Computed substitution energy, distance to the site's neighbours and change in volume per atom of selected potassium-doped crystals

For 12 potassium-doped crystals, the substitution energy, distance to the site's neighbours and change in volume per atom were calculated with MACE-MPA-0 using MACE 0.3.16, and the results are collected in the table below.

```
crystal     crystal structure                                                              defect  substitution energy (eV)  mean distance to neighbours (Å)  change in volume (%)
SrTiO3                 I4/mcm                                           K-doped, cell of 40 atoms                     12.22                             2.34                 5.895
La5Pb3               P6_3/mcm                                           K-doped, cell of 32 atoms                      1.18                             3.51                 1.198
SrTl                   P4/mmm  K-doped, +2.4% biaxial strain in the (001) plane, cell of 32 atoms                      0.93                             3.84                 0.301
CsO2                   I4/mmm                                           K-doped, cell of 24 atoms                      0.10                             3.00                −3.113
RbScCdN2                P-4m2                                           K-doped, cell of 30 atoms                     −0.06                             3.14                −0.831
SrSc2O4                  Cmcm                                           K-doped, cell of 42 atoms                      3.18                             2.65                 0.861
Rb3CuO2                P2_1/c                                           K-doped, cell of 24 atoms                     −0.07                             2.83                −0.730
BaPd5                  P6/mmm                                           K-doped, cell of 36 atoms                      2.29                             3.44                −0.641
BaSi2                  P6/mmm                                           K-doped, cell of 36 atoms                      1.32                             3.53                −0.142
CsOs2O6                 Fd-3m                                           K-doped, cell of 36 atoms                      0.18                             3.15                −0.586
BaSr                CsCl type                                           K-doped, cell of 32 atoms                      0.34                             4.23                 0.379
BaSrCa2Sn2             Pmn2_1                                           K-doped, cell of 24 atoms                      1.20                             3.42                 1.831
```

The distance to the site's neighbours ranges from 2.34 Å for K-doped SrTiO3 to 4.23 Å for K-doped BaSr. No clear trend links the distance to the site's neighbours to the substitution energy in these results. For the 5 crystals that contain oxygen, the mean distance to the site's neighbours comes to 2.79 Å. For all other crystals it is 3.59 Å. All defects are neutral, and their energies refer to atoms exchanged with the pure elements.